Table of density of states near the Fermi level and work function for films with (001) faces that contain germanium

The table lists density of states near the Fermi level and work function for 8 films with (001) faces that contain germanium, calculated with LDA in Quantum ESPRESSO 7.5. Structures were relaxed beforehand with PBEsol.

| crystal | crystal structure | film | DOS within 0.2 eV of the Fermi level (states/eV per atom) | work function (eV) |
|---|---|---|---|---|
| TiGe2(001) | Fddd | 8.7 Å | 0.942 | 4.3 |
| TiSiGe(001) | C2/c | 8.6 Å | 0.809 | 4.1 |
| MoSiGe(001) | – | 8 Å, Ge at the surface | 0.579 | 4.6 |
| HfTa2Si4Ge2(001) | – | 13 Å, Si at the surface | 0.500 | 4.5 |
| HfTa2Ga2Si2Ge2(001) | – | 13 Å, Ga at the surface | 0.448 | 4.4 |
| CoPtSiGe(001) | P2_1 | 11.0 Å | 0.431 | 5.4 |
| Al2Pt3Ge(001) | – | 7 Å, Ge at the surface | 0.383 | 4.9 |
| PtGe(001) | Pnma | 12.2 Å | 0.363 | 4.8 |

- As a rule, the entries with larger work functions show lower densities of states near the Fermi level.
- Counterexample: MoSiGe(001), work function 4.6 eV, density of states near the Fermi level 0.579 states/eV per atom, against HfTa2Ga2Si2Ge2(001), work function 4.4 eV, density of states near the Fermi level 0.448 states/eV per atom. The work function is larger for MoSiGe(001), the density of states near the Fermi level higher.
- Mean density of states near the Fermi level: 0.392 states/eV per atom for the 3 entries that contain platinum, 0.656 states/eV per atom for the rest.
- The density of states near the Fermi level is highest for TiGe2(001) at 0.942 states/eV per atom and lowest for PtGe(001) at 0.363 states/eV per atom.